### Films with (10-10) faces: mean nearest-neighbour distance and surface energy

This table covers 12 films with (10-10) faces. For each, it gives the mean nearest-neighbour distance and surface energy. We calculated them with PET-MAD-S 1.6 in UPET.

| crystal | crystal structure | film | mean nearest-neighbour distance (Å) | surface energy (J/m²) |
|---|---|---|---|---|
| Sc2AlN3(10-10) | P-3m1 | 5.4 Å | 1.934 | 2.9 |
| TaNb2N3(10-10) | R32 | 8.8 Å | 2.144 | 3.4 |
| AlP(10-10) | wurtzite | 10.0 Å | 2.316 | 0.9 |
| Mg2Cu3Si(10-10) | P6_3/mmc | 8.6 Å | 2.530 | 1.4 |
| Zr2HfCN2(10-10) | P-3m1 | 11.2 Å | 2.182 | 2.9 |
| Mg2Sn(10-10) | P-62m | 19.4 Å | 3.063 | 0.6 |
| Pt(10-10) | hcp | 4.8 Å | 2.745 | 1.5 |
| Zr3CN2(10-10) | P-3m1 | 11.3 Å | 2.190 | 2.9 |
| CuAuSn2(10-10) | P-3m1 | 11.2 Å | 2.659 | 0.8 |
| Ag(10-10) | hcp | 9.9 Å | 2.856 | 1.0 |
| Al6Cu2Ru(10-10) | P-3m1 | 3.5 Å | 2.411 | 1.7 |
| IrTe2(10-10) | CdI2 type | 6.8 Å | 2.597 | 0.7 |

In this table, the mean nearest-neighbour distance of Mg2Sn(10-10) is the largest, at 3.063 Å. That of Sc2AlN3(10-10) is the smallest, at 1.934 Å. The surface energy tends to fall as the mean nearest-neighbour distance rises. When the mean nearest-neighbour distance is larger, the surface energy is mostly lower. Pt(10-10) and AlP(10-10) go against this trend. Pt(10-10) has the larger mean nearest-neighbour distance of the two, 2.745 Å against 2.316 Å. Yet its surface energy is higher: 1.5 J/m² against 0.9 J/m².